### Band gap, density, mean nearest-neighbour distance and elastic constant C12 of crystals that contain sulfur

For 10 crystals that contain sulfur, the band gap, density, mean nearest-neighbour distance and elastic constant C12 were calculated with PBEsol, using VASP 6.6.1, and the results are collected in the following table. Whether all of these crystals can actually be made is not something calculations of this kind reveal, and several exist only on paper.

```
crystal             band gap (eV)  density (g/cm³)  mean nearest-neighbour distance (Å)  C12 (GPa)
LaSc2S4Br (P4/mmm)           0.68            3.171                               2.5587      59.81
Cd3SnS4 (P4/mmm)             0.00            5.872                               2.6882      65.99
TlAgS2 (I-42d)               0.00            6.274                               2.5120      52.79
OsS2 (Pa-3)                  0.00            9.576                               2.2807      82.65
AlGaIn2S6 (P-6m2)            0.35            4.171                               2.4292      82.74
LuVS4 (I4_1/amd)             0.51            4.377                               2.2222      20.59
ScCuS2 (I-42d)               1.09            3.530                               2.3295      68.34
AlSnS2F (P4/mmm)             0.00            4.544                               2.2934      66.94
Zn5SeS4 (R3m)                1.55            4.467                               2.3307      57.57
PtTeS (F-43m)                0.60            7.969                               2.4839      36.41
```

The elastic constant C12 ranges from 20.59 GPa for LuVS4 to 82.74 GPa for AlGaIn2S6. The table offers no clear connection between the band gap of a crystal and its elastic constant C12.